# Volume per atom and density of crystals of two elements from calculation

The following table reports calculated volume per atom and density for 17 crystals of two elements, obtained with PBE+D3 in CP2K 2026.2. Unlike the other columns, the mean atomic mass does not result from the calculations and is obtained from the formula alone.

```
crystal           volume per atom (Å³)  mean atomic mass (u)  density (g/cm³)
PbBi5 (P-62m)                   31.368                 208.7            11.05
HgO (Pnma)                      17.596                 108.3            10.22
LiAg2 (P2/m)                    15.684                  74.2             7.86
InTe (CsCl type)                28.640                 121.2             7.03
GaIn2 (I4/mmm)                  24.011                  99.8             6.90
LiAg (CsCl type)                14.873                  57.4             6.41
SnO2 (P6_3mc)                   13.134                  50.2             6.35
MgSn3 (P6_3/mmc)                26.032                  95.1             6.07
Zn3As2 (Pn-3m)                  20.352                  69.2             5.65
GeSn (R3m)                      30.310                  95.7             5.24
AlN (rock salt)                  8.286                  20.5             4.11
Ba3N (P6_3/mcm)                 44.751                 106.5             3.95
SnO2 (Fddd)                     23.286                  50.2             3.58
SiC (P6_3mc)                    10.370                  20.0             3.21
SiC (wurtzite)                  10.375                  20.0             3.21
Mg3As2 (Pn-3m)                  23.716                  44.6             3.12
SiO2 (P3_221)                   12.579                  20.0             2.64
```

In general, the mean atomic mass increases with the density, so that a higher density mostly goes along with a higher mean atomic mass. For LiAg and Ba3N the trend is reversed: LiAg has the higher density of the two (6.41 g/cm³ against 3.95 g/cm³), while its mean atomic mass is lower (57.4 u against 106.5 u). The lower density of Ba3N despite its heavier atoms follows from the room they occupy: the volume per atom is 44.751 Å³, against 14.873 Å³ for LiAg. As density equals the mean atomic mass divided by the volume per atom, the larger volume outweighs the larger mass. Averaged over the 3 crystals that contain silicon, the density is 3.02 g/cm³, against 6.25 g/cm³ for the others. With a density of 11.05 g/cm³, PbBi5 stands at the upper end of the range, while SiO2, at 2.64 g/cm³, marks the lower end.